Calculated surface energy and work function for films with (11-20) faces

Calculated values of surface energy and work function are given for 10 films with (11-20) faces. The calculations used PBEsol in VASP.

\begin{tabular}{lrrrr}
\hline
crystal & crystal structure & film & surface energy (J/m²) & work function (eV) \\
\hline
Tl(11-20) & hcp & 5.2 Å & 0.43 & 3.797 \\
Bi(11-20) & R-3m & 9.0 Å & 0.42 & 4.010 \\
ScB2(11-20) & P6/mmm & 4.7 Å & 3.33 & 4.044 \\
TaNbCN(11-20) & R3m & 4.7 Å & 3.11 & 4.190 \\
InAuSn(11-20) & R-3m & 7.0 Å & 0.64 & 4.332 \\
Si5Ge4C(11-20) & R3m & 7.5 Å & 0.87 & 4.833 \\
SiC(11-20) & R3m & 7.7 Å & 2.89 & 4.903 \\
Si9C(11-20) & R3m & 7.4 Å & 1.17 & 5.016 \\
MgSiAs2(11-20) & P3m1 & 6.0 Å & 0.42 & 5.128 \\
AlB4As5(11-20) & R3m & 5.3 Å & 1.18 & 5.363 \\
\hline
\end{tabular}

In this table the work function and the surface energy show no clear relation. Compare Bi(11-20) and ScB2(11-20): close in work function (4.010 eV, 4.044 eV), they are well apart in surface energy (0.42 J/m², 3.33 J/m²).